Calculated mean nearest-neighbour distance and density of crystals that contain arsenic

I run PET-OMAD-S calculations in UPET 0.3.1 for 15 crystals that contain arsenic, and the table shows the resulting mean nearest-neighbour distance and density. I include the mean atomic mass for comparison, but it comes straight from the formula, not from the calculations.

| crystal | structure | mean nearest-neighbour distance (Å) | mean atomic mass (u) | density (g/cm³) |
|---|---|---|---|---|
| Al2B4Sb2AsP3 | Cm | 2.11 | 42.38 | 4.16 |
| In3B3As2P4 | Cm | 2.12 | 54.22 | 4.81 |
| Al6AsP5 | P3m1 | 2.37 | 32.64 | 2.60 |
| AlGaAsP | Cm | 2.38 | 50.65 | 3.91 |
| AlGa2As2P | Imm2 | 2.39 | 57.87 | 4.39 |
| AlGaInAs3 | Pmn2_1 | 2.48 | 72.72 | 4.92 |
| GaIn5As3P3 | Cm | 2.52 | 80.13 | 5.15 |
| Zn2PbAsP | P4mm | 2.57 | 88.77 | 6.44 |
| Al3Sb2As | I-4m2 | 2.58 | 66.56 | 4.10 |
| NbAs | NiAs type | 2.61 | 83.91 | 8.07 |
| Al2In3Sb3As2 | R3m | 2.64 | 91.35 | 5.12 |
| Sb2AsP | P-4m2 | 2.68 | 87.35 | 5.10 |
| LiCdAs | half-Heusler | 2.70 | 64.76 | 5.32 |
| Al2SbAs | P4/mmm | 2.74 | 62.66 | 5.03 |
| La4Sb3As | Pm-3m | 3.21 | 124.48 | 6.25 |

Al6AsP5 has the lowest density, 2.60 g/cm³, and NbAs the highest, 8.07 g/cm³. I see a tendency for the density to be higher in crystals whose mean atomic mass is higher. Compare Al3Sb2As with In3B3As2P4. The mean atomic mass is 66.56 u for Al3Sb2As and 54.22 u for In3B3As2P4. The density is 4.10 g/cm³ and 4.81 g/cm³. So Al3Sb2As has the higher mean atomic mass and yet the lower density. The lower density of Al3Sb2As comes from the room its atoms take up. They occupy 26.94 Å³ each, while those of In3B3As2P4 occupy 18.72 Å³, and this more than offsets the heavier atoms of Al3Sb2As. Averaged over the crystals that contain aluminium, 8 in all, the density is 4.28 g/cm³. For the rest it is 5.88 g/cm³.